The table lists the maximum atomic spin moment and band gap on the k-point mesh of 12 crystals that contain caesium, calculated with r2SCAN in VASP. Before these calculations, the structures had been relaxed with PBE+U. A gap below 0.1 eV counts as zero. No calculation is needed for the mean atomic mass, which follows from the formula.

| crystal | max. spin moment of an atom (μB) | mean atomic mass (u) | gap on the k-point mesh (eV) |
|---|---|---|---|
| Cs4V2O7 (P6_3/mmc) | 0.0 | 57.35 | 3.75 |
| CsVZnO4 (Pna2_1) | 0.0 | 44.75 | 3.74 |
| Cs4BaNi3F12 (R-3m) | 1.8 | 53.65 | 3.30 |
| Cs2Co3O4 (C2/c) | 2.5 | 56.29 | 1.31 |
| CsCoF3 (C2) | 2.8 | 49.77 | 1.42 |
| Cs2RbMnF7 (P4/mbm) | 2.8 | 49.02 | 2.13 |
| Cs2CrCuF6 (I4/mmm) | 2.9 | 49.54 | 1.55 |
| CsRb2CoF6 (P-1) | 3.2 | 47.68 | 1.11 |
| CsMnW2O8 (P-1) | 3.7 | 56.96 | 1.30 |
| Cs4Fe3NiF12 (Im-3m) | 3.7 | 49.29 | 0.46 |
| Cs2Fe2Bi2O7 (P-3m1) | 3.9 | 69.80 | 2.61 |
| Cs6MnFeO5 (Cm) | 4.2 | 76.02 | 0.80 |

Of the crystals, 3 contain iron. Their mean maximum atomic spin moment is 3.9 μB, against 2.2 μB for the others. Crystals with a larger maximum atomic spin moment mostly have a smaller band gap on the k-point mesh. An exception: the maximum atomic spin moment of Cs2Fe2Bi2O7 is larger than that of Cs2Co3O4 (3.9 μB against 2.5 μB), but its band gap on the k-point mesh is larger (2.61 eV against 1.31 eV).